## Table of band gap and formation energy for crystals of space group C2

The table below lists the band gap and formation energy of 12 crystals of space group C2, all calculated with PBEsol in GPAW 26.7.0.

| crystal | band gap (eV) | formation energy (eV/atom) |
|---|---|---|
| Ti2TaNbMo2Si12 | 0.0 | -0.62 |
| AlGaIn4Sb2As4 | 0.0 | -0.18 |
| In2Au2Se3O3 | 0.2 | -0.49 |
| ZnCdBi4Se8 | 0.3 | -0.28 |
| Al2GaIn4As7 | 0.3 | -0.28 |
| Si5Ge6Sn | 0.4 | 0.04 |
| AuAsP2Se7 | 0.4 | 0.08 |
| ZrHfTeSeS2 | 1.2 | -0.93 |
| SnCO4 | 1.3 | -1.13 |
| Zr2Se3S | 1.4 | -1.02 |
| MgHgAs2O7 | 1.6 | -1.35 |
| TiSiO4 | 3.9 | -2.87 |

There is a tendency for a higher formation energy to go with a smaller band gap. It is a tendency, not a strict rule. The tendency does not hold for Si5Ge6Sn and Ti2TaNbMo2Si12. Although Si5Ge6Sn has a higher formation energy (0.04 eV/atom against -0.62 eV/atom), its band gap (0.4 eV) is larger than that of Ti2TaNbMo2Si12 (0.0 eV). Averaged over the 4 crystals that contain oxygen, the band gap is 1.8 eV. For the remaining crystals the mean is 0.5 eV. Keep in mind that PBEsol tends to give band gaps smaller than the measured values.